## Boron-doped crystals that contain nitrogen, with calculated distance to the site's neighbours and change in volume per atom

Calculated data: distance to the site's neighbours and change in volume per atom of 12 boron-doped crystals that contain nitrogen. Method: PET-OMAD-S. Program: UPET.

| crystal | crystal structure | defect | mean distance to neighbours (Å) | change in volume (%) |
|---|---|---|---|---|
| Ti3Al2MoN2 | P3m1 | B-doped, cell of 32 atoms | 2.118 | 1.64 |
| Nb4N3 | I4/mmm | B-doped, cell of 35 atoms | 2.177 | 1.06 |
| TiN | rock salt | B-doped, cell of 32 atoms | 2.116 | 0.97 |
| Hf2Nb2PC2N | I4/mmm | B-doped, cell of 32 atoms | 2.254 | 0.86 |
| V3GeN | Cmcm | B-doped, cell of 30 atoms | 2.044 | 0.83 |
| ZrTiCN | R3m | B-doped, cell of 28 atoms | 2.251 | 0.80 |
| HfTi2CN2 | I4/mmm | B-doped, cell of 30 atoms | 2.216 | 0.77 |
| TaNbCN | Pmm2 | B-doped, cell of 32 atoms | 2.263 | 0.69 |
| Zr4C3N | R-3m | B-doped, cell of 32 atoms | 2.356 | 0.69 |
| HfNbCN | R3m | B-doped, +1.5% biaxial strain in the (0001) plane, cell of 28 atoms | 2.259 | 0.41 |
| TiW3C2N2 | P3m1 | B-doped, cell of 32 atoms | 2.192 | 0.40 |
| GaN | wurtzite | B-doped, cell of 36 atoms | 1.651 | -3.18 |

For change in volume per atom, the top value is 1.64 %, for B-doped Ti3Al2MoN2. The bottom value is -3.18 %, for B-doped GaN. In this table, change in volume per atom and distance to the site's neighbours show no clear relation.